For 14 films with (110) faces, we calculated mean nearest-neighbour distance, density of states near the Fermi level and surface energy with PBE as implemented in VASP, and the results are collected below.

| crystal | crystal structure | film | mean nearest-neighbour distance (Å) | DOS within 0.2 eV of the Fermi level (states/eV per atom) | surface energy (J/m²) |
|---|---|---|---|---|---|
| SrAg2(110) | Imma | 10.3 Å | 2.97 | 0.46 | 0.7 |
| AlPd(110) | CsCl type | 8.7 Å | 2.60 | 0.41 | 1.2 |
| Sn(110) | I4_1/amd | 8.4 Å | 3.01 | 0.70 | 0.5 |
| Nb(110) | bcc | 9.3 Å | 2.77 | 1.34 | 2.1 |
| Ta(110) | bcc | 11.6 Å | 2.81 | 1.36 | 2.3 |
| Fe(110) | bcc | 12.0 Å | 2.44 | 1.09 | 2.4 |
| CaAl2C2(110) | P2/m | 7.5 Å | 2.05 | 0.28 | 0.5 |
| Nb3ZnNi(110) | I4mm | 7.0 Å | 2.65 | 1.03 | 1.9 |
| CoGe(110) | C2/m | 10.7 Å | 2.36 | 0.81 | 1.5 |
| MnCo2Pd(110) | P4mm | 3.9 Å | 2.41 | 1.17 | 1.9 |
| MnNi(110) | P4/mmm | 12.5 Å | 2.49 | 0.58 | 1.7 |
| Nb3Al8(110) | C2/m | 7.1 Å | 2.70 | 0.58 | 1.8 |
| LaAs(110) | rock salt | 10.9 Å | 3.02 | 0.34 | 1.1 |
| Hf2CN(110) | P4/mmm | 9.2 Å | 2.22 | 0.19 | 1.5 |

At one end of the mean nearest-neighbour distance range we find LaAs(110) with 3.02 Å, and at the other end CaAl2C2(110) with 2.05 Å. Knowing the density of states near the Fermi level of a crystal here tells you little about its mean nearest-neighbour distance.